The table lists 8 point defects in crystals that contain titanium with their density of states near the Fermi level and defect formation energy. All values were calculated with r2SCAN in GPAW 26.7.0.

```
crystal     crystal structure                                                             defect  DOS within 0.4 eV of the Fermi level (states/eV per atom)  defect formation energy (eV)
TiN                 rock salt                                   N interstitial, cell of 33 atoms                                                      0.381                          4.79
HfTiSi3Ge                  Cm                         Ti vacancy (site 2 of 2), cell of 23 atoms                                                      0.282                          2.97
MgTi2O4                spinel                                       Mg vacancy, cell of 27 atoms                                                      0.491                          1.61
Ti2Ga2PtRh              P-6m2                                Ga-on-Ti antisite, cell of 36 atoms                                                      0.585                          1.44
Ti3Be2Ga                P-3m1  Be-on-Ti antisite (next to 6 Be, 2 Ga and 6 Ti), cell of 36 atoms                                                      0.574                          0.57
Ti3Sb                   Pm-3n                                Ti-on-Sb antisite, cell of 32 atoms                                                      1.378                         −0.05
TiH2                 fluorite                                        H vacancy, cell of 47 atoms                                                      0.459                         −0.06
Ti                        hcp                                   H interstitial, cell of 37 atoms                                                      1.061                         −0.51
```

The N interstitial in TiN has the highest defect formation energy in the table, 4.79 eV. The H interstitial in Ti has the lowest, −0.51 eV. In most cases, a crystal with a higher defect formation energy has a lower density of states near the Fermi level. This is a tendency, not a law. Compare the Ga-on-Ti antisite in Ti2Ga2PtRh and the H vacancy in TiH2: defect formation energy 1.44 eV and −0.06 eV, density of states near the Fermi level 0.585 states/eV per atom and 0.459 states/eV per atom. Here the crystal with the higher defect formation energy has the higher density of states near the Fermi level, against the trend.

Each defect is neutral, and its energy is for exchange of atoms with the pure elements.